Calculations with r2SCAN in the unnamed plane-wave code gave the ionisation energy and minimum direct gap for 7 films that contain sodium, which are tabulated below. The calculations were carried out on structures relaxed with PBE.

```
crystal            crystal structure                    film  ionisation energy (eV)  minimum direct gap (eV)
Na3ScCl6(010)                 P2_1/c                   3.6 Å                   7.026                      2.7
NaNbO3(10-11)                    R-3                   8.9 Å                   6.743                      4.4
NaLaSeO(11-20)                   R3m                   4.0 Å                   5.029                      3.2
Na5La3Lu2O10(110)                  –  8 Å, Lu at the surface                   4.457                      2.5
Na6BiSb(11-20)                 P-6m2                  13.6 Å                   3.619                      0.4
NaLaO2(110)                        –  8 Å, La at the surface                   3.477                      2.2
K2NaAlAs2(010)                  Ibam                  22.7 Å                   2.037                      1.4
```

- Across the table, the ionisation energy and the minimum direct gap mostly increased together.
- The comparison of Na3ScCl6(010) with NaNbO3(10-11) ran counter to this: an ionisation energy of 7.026 eV against 6.743 eV came with a minimum direct gap of 2.7 eV against 4.4 eV, so the minimum direct gap of Na3ScCl6(010) was smaller.
- The ionisation energy ranged from 2.037 eV for K2NaAlAs2(010) to 7.026 eV for Na3ScCl6(010).